**Computed minimum optical phonon frequency, maximum zone-centre phonon frequency without LO shift, mean nearest-neighbour distance and formation energy of selected crystals of space group Cmmm that contain carbon**

Using the unnamed code with PBEsol, the minimum optical phonon frequency, maximum zone-centre phonon frequency without LO shift, mean nearest-neighbour distance and formation energy of 10 crystals of space group Cmmm that contain carbon were calculated, and they are listed in the following table.

```
crystal	min. optical phonon at Γ (cm⁻¹)	max. phonon at Γ, no LO shift (cm⁻¹)	mean nearest-neighbour distance (Å)	formation energy (eV/atom)
V4C3O	181.26	819.39	2.019	-0.900
Zr3VC4	120.30	729.43	2.228	-0.729
CaMgC4	-140.04	1946.71	1.607	0.300
SrMgC4	-168.35	1932.12	1.645	0.344
Ta3VC4	67.45	752.90	2.171	-0.619
TiWC	-71.61	815.82	2.059	-0.432
Hf4C3O	125.85	678.95	2.269	-1.465
HfTiC	68.71	664.08	2.160	-0.683
Zr4C3O	169.41	647.99	2.300	-1.457
BaMgC4	-244.71	1903.25	1.690	0.444
```

As a tendency, the maximum zone-centre phonon frequency without LO shift decreases as the mean nearest-neighbour distance increases, so crystals with a larger mean nearest-neighbour distance mostly show a lower maximum zone-centre phonon frequency without LO shift. The tendency does not hold for Zr3VC4 and HfTiC. Although the mean nearest-neighbour distance of Zr3VC4 is larger (2.228 Å against 2.160 Å), its maximum zone-centre phonon frequency without LO shift is higher (729.43 cm⁻¹ against 664.08 cm⁻¹). Zr4C3O has the largest mean nearest-neighbour distance in the table, 2.300 Å, and CaMgC4 has the smallest, 1.607 Å. The phonon frequencies are listed in the table, where imaginary frequencies are written as negative numbers. Any such value means the structure is not stable in this form.